## Crystals that contain ruthenium: formation energy and mean nearest-neighbour distance

Below are 13 crystals that contain ruthenium. Their formation energy and mean nearest-neighbour distance come from calculations with PET-MAD-S 1.6 in UPET.

| crystal | formation energy (eV/atom) | mean nearest-neighbour distance (Å) |
|---|---|---|
| Nb2RuWN3 (Imm2) | -0.55 | 2.117 |
| Ru2SnSeS2 (Pc) | -0.46 | 2.378 |
| Ru2SiGe (P-3m1) | -0.44 | 2.517 |
| Al2Ru (antifluorite) | -0.34 | 2.533 |
| Al3CuRu2 (P4/mmm) | -0.64 | 2.546 |
| Al2RhRu (Pm) | -0.99 | 2.567 |
| Al2PtRu (P4/mmm) | -1.00 | 2.612 |
| TiRuTe (half-Heusler) | -0.67 | 2.644 |
| TaAlRu2 (P4/mmm) | -0.74 | 2.669 |
| RuSb4 (P2_1/c) | -0.05 | 2.670 |
| IrRu (C2/m) | -0.01 | 2.683 |
| RuWMo2 (Heusler) | 0.19 | 2.708 |
| Sc3CuRu2 (P-3m1) | -0.56 | 2.761 |

For these crystals, the formation energy does not follow the mean nearest-neighbour distance in any clear way. The mean nearest-neighbour distance is largest for Sc3CuRu2, at 2.761 Å. It is smallest for Nb2RuWN3, at 2.117 Å. A similar mean nearest-neighbour distance does not mean a similar formation energy. TaAlRu2 and RuSb4 have 2.669 Å and 2.670 Å for mean nearest-neighbour distance. For formation energy they have -0.74 eV/atom and -0.05 eV/atom.